This table covers 6 sheets that contain phosphorus. It gives their electron affinity, minimum direct gap and effective electron mass, calculated with r2SCAN+D3(BJ). The program was GPAW 26.7.0.

<table>
<tr><th>crystal</th><th>form</th><th>electron affinity (eV)</th><th>minimum direct gap (eV)</th><th>electron mass (mₑ)</th></tr>
<tr><td>SbPO4</td><td>single layer</td><td>1.93</td><td>5.167</td><td>2.2</td></tr>
<tr><td>ZnPS3</td><td>single layer</td><td>3.61</td><td>2.930</td><td>0.3</td></tr>
<tr><td>AgSbP2Se6</td><td>single layer</td><td>3.97</td><td>1.778</td><td>0.5</td></tr>
<tr><td>GeP</td><td>2 layers</td><td>4.06</td><td>1.508</td><td>0.3</td></tr>
<tr><td>AsPTe3</td><td>2 layers</td><td>4.12</td><td>0.714</td><td>0.1</td></tr>
<tr><td>SiP2</td><td>single layer</td><td>4.17</td><td>1.708</td><td>0.3</td></tr>
</table>

Of all entries, SbPO4 has the largest minimum direct gap: 5.167 eV. At the other end is AsPTe3, with 0.714 eV. The minimum direct gap and the electron affinity tend to move in opposite directions. A larger minimum direct gap usually comes with a smaller electron affinity. Not every pair fits. For SiP2 the minimum direct gap is 1.708 eV and the electron affinity is 4.17 eV. For GeP they are 1.508 eV and 4.06 eV. The electron affinity of SiP2 is larger, although its minimum direct gap is larger.